### Elastic constant C11, formation energy and minimum optical phonon frequency of crystals of space group P3m1

The table below lists the elastic constant C11, formation energy and minimum optical phonon frequency of 18 crystals of space group P3m1, all calculated with PET-MAD-S 1.6 in UPET.

| crystal | C11 (GPa) | formation energy (eV/atom) | min. optical phonon at Γ (cm⁻¹) |
|---|---|---|---|
| Ta2VCN2 | 561.0 | −1.048 | 111.8 |
| B4PN3 | 540.7 | −0.708 | 230.8 |
| TiWC | 435.3 | −0.576 | 171.8 |
| Hf3Mo3C2N4 | 421.6 | −0.774 | 64.5 |
| TaVN | 406.4 | −0.942 | 101.3 |
| NbAl2WN4 | 387.4 | −0.958 | 50.0 |
| YScGaN3 | 345.3 | −1.397 | 90.2 |
| ZrCuN2 | 345.3 | −0.774 | 110.8 |
| ZrCdN2 | 306.3 | −0.948 | 72.6 |
| Al4PN3 | 243.8 | −1.182 | 117.2 |
| TaVGe | 223.6 | 0.072 | 123.2 |
| AlGa5P2N4 | 221.1 | −0.495 | 56.8 |
| Si2Ge2PbC | 151.3 | 0.352 | 61.0 |
| InBP2 | 135.5 | 0.062 | 96.8 |
| Ga5In3As4N4 | 122.7 | −0.060 | 28.9 |
| Al2GaBi3 | 82.0 | −0.010 | 31.8 |
| Cd2HgTeS2 | 71.9 | −0.506 | 24.9 |
| LiInTe2 | 44.5 | −0.729 | 33.4 |

No crystal here has an elastic constant C11 above that of Ta2VCN2, 561.0 GPa, and none falls below that of LiInTe2, 44.5 GPa. Crystals with a higher elastic constant C11 mostly have a higher minimum optical phonon frequency as well. The trend does not hold for Hf3Mo3C2N4 and TaVGe. The elastic constant C11 of Hf3Mo3C2N4 (421.6 GPa) exceeds that of TaVGe (223.6 GPa), while the minimum optical phonon frequency of Hf3Mo3C2N4 (64.5 cm⁻¹) is lower than the 123.2 cm⁻¹ of TaVGe. Among the crystals, 3 contain indium. Their mean elastic constant C11 is 100.9 GPa, against 316.2 GPa for all the others.